The mean nearest-neighbour distance and density in this table rest on calculations with WC in SIESTA and cover 13 crystals that contain boron. The calculations do not produce the mean atomic mass. The formula alone determines it.

| crystal | structure | mean nearest-neighbour distance (Å) | mean atomic mass (u) | density (g/cm³) |
|---|---|---|---|---|
| BP | wurtzite | 1.968 | 21 | 2.9 |
| AlGa2BAs2N2 | P3m1 | 1.940 | 44 | 5.0 |
| B2SbAs | P-4m2 | 2.159 | 55 | 5.6 |
| AlB2 | P6/mmm | 1.961 | 16 | 3.1 |
| Ba2CaB2O6 | R-3m | 1.732 | 39 | 4.8 |
| LuBO3 | R-3c | 1.557 | 47 | 6.9 |
| FePtB2 | Pmc2_1 | 1.991 | 68 | 12.3 |
| LuBSe3 | R-3c | 2.130 | 85 | 5.9 |
| Ga3BSb4 | R3m | 2.519 | 88 | 5.6 |
| InBAsP | R3m | 2.165 | 58 | 5.3 |
| BCl3 | P6_3/m | 2.172 | 29 | 2.0 |
| AlGa2BP2N2 | Pm | 1.870 | 33 | 4.1 |
| BaTiB2O6 | R-3 | 1.578 | 30 | 4.2 |

At 12.3 g/cm³, the density of FePtB2 is the highest in the table. The lowest density belongs to BCl3, with 2.0 g/cm³. As a rule, the density is higher where the mean atomic mass is higher, with some exceptions. One exception involves Ga3BSb4 and LuBO3. The mean atomic mass of Ga3BSb4 (88 u) exceeds that of LuBO3 (47 u), while its density (5.6 g/cm³) is lower than that of LuBO3 (6.9 g/cm³). Ga3BSb4 has the heavier atoms, yet LuBO3 has the higher density. The reason is the larger volume per atom of Ga3BSb4, 26.334 Å³ compared with 11.200 Å³.